# Results for crystals that contain titanium: volume per atom and density

For 14 crystals that contain titanium we calculated volume per atom and density with PBE, using the unnamed code, and collected the results in the table. The mean atomic mass is not a result of the calculations. It follows directly from the formula.

| crystal | mean atomic mass (u) | volume per atom (Å³) | density (g/cm³) |
|---|---|---|---|
| TiB2H2 (P6/mmm) | 14 | 7.94 | 3.0 |
| Ti16N15O (Im-3m) | 31 | 9.61 | 5.4 |
| TiC2 (I4/mmm) | 24 | 9.63 | 4.1 |
| Ti2WN3 (P-3m1) | 54 | 9.78 | 9.1 |
| BaTiO3 (R3m) | 47 | 13.39 | 5.8 |
| LaTiH3 (P4/mmm) | 38 | 14.20 | 4.4 |
| TiH2Cl (P4/mmm) | 21 | 15.80 | 2.2 |
| Ti3S2 (R-3m) | 42 | 15.96 | 4.3 |
| TiAs (CsCl type) | 61 | 16.33 | 6.2 |
| TiOs4Sb (F-43m) | 155 | 16.78 | 15.3 |
| TiGe (Fd-3m) | 60 | 16.80 | 6.0 |
| Ti4Ge (P-3m1) | 53 | 17.19 | 5.1 |
| Zr3TiGe8 (C222) | 75 | 17.80 | 7.0 |
| TiGaSe3 (P4/mmm) | 71 | 21.64 | 5.4 |

In most pairs, the crystal with the higher density also has the higher mean atomic mass. Compare Ti2WN3 with TiGaSe3. With 9.1 g/cm³, Ti2WN3 has a higher density than TiGaSe3 (5.4 g/cm³), and still its mean atomic mass of 54 u is lower than that of TiGaSe3, which is 71 u. Although the atoms of TiGaSe3 are heavier, it is the less dense of the two, because its volume per atom is 21.64 Å³ compared with 9.78 Å³ for Ti2WN3. Of all entries, TiOs4Sb has the highest density (15.3 g/cm³) and TiH2Cl the lowest density (2.2 g/cm³). A mean density of 3.2 g/cm³ holds for the 3 crystals that contain hydrogen, compared with 6.7 g/cm³ for the others.